Band gap and effective electron mass of crystals of four elements

Calculated with GLLB-SC in GPAW: band gap and effective electron mass of 20 crystals of four elements. The crystal structures were relaxed beforehand with PBE. Mean atomic masses come from the formulas, not from the calculations.

| crystal | band gap (eV) | mean atomic mass (u) | electron mass (mₑ) |
|---|---|---|---|
| Si8GeSnC10 (C222) | 2.4 | 26.81 | 0.3 |
| Na5AuSO2 (P4/mmm) | 4.6 | 41.78 | 0.6 |
| BaZr2SnO6 (P4/mmm) | 5.3 | 53.45 | 0.8 |
| MgPb2SeS2 (Imm2) | 1.5 | 96.97 | 0.3 |
| Al4SbAsP2 (Pmm2) | 1.2 | 45.82 | 0.3 |
| Mg2Hg2TeSe3 (Cm) | 1.0 | 101.79 | 0.1 |
| Mg4Te2SeS (Pm) | 3.4 | 57.93 | 0.3 |
| NaInGeS4 (P6_3) | 2.5 | 48.38 | 0.2 |
| Ge3SnTe2Se2 (Pm) | 0.6 | 93.72 | 0.2 |
| GaTlTeSe (P4/mbm) | 1.5 | 120.17 | 0.5 |
| Mg2SiSnP4 (I-4) | 2.8 | 39.91 | 0.5 |
| MgZnCdO3 (P3m1) | 2.5 | 41.68 | 0.3 |
| KLi6BiO6 (R-3m) | 3.4 | 27.55 | 0.7 |
| BaTiH2Se2 (Pmm2) | 1.2 | 57.53 | 0.7 |
| Zn2Cd2TeSe3 (Pmm2) | 1.0 | 90.01 | 0.1 |
| Si2Ge3PbN8 (Pm) | 2.4 | 42.38 | 0.3 |
| GaInCu2O4 (Pnnm) | 1.5 | 46.95 | 0.4 |
| MgZnSi2N4 (P2_1) | 5.5 | 25.24 | 0.4 |
| NaLi3C2O6 (C2/m) | 8.2 | 13.65 | 0.8 |
| Al2GaPN2 (P2_1) | 4.2 | 30.45 | 0.3 |

Mostly, the mean atomic mass is lower in crystals whose band gap is larger. The tendency does not always hold. For BaZr2SnO6, the band gap is larger than for Si8GeSnC10 (5.3 eV against 2.4 eV), and still its mean atomic mass is higher (53.45 u against 26.81 u). Also against the tendency: Mg4Te2SeS has a larger band gap than Al4SbAsP2 (3.4 eV and 1.2 eV), while its mean atomic mass is higher (57.93 u and 45.82 u). Averaged over the 3 crystals that contain sodium, the band gap comes to 5.1 eV. Over the others it comes to 2.4 eV.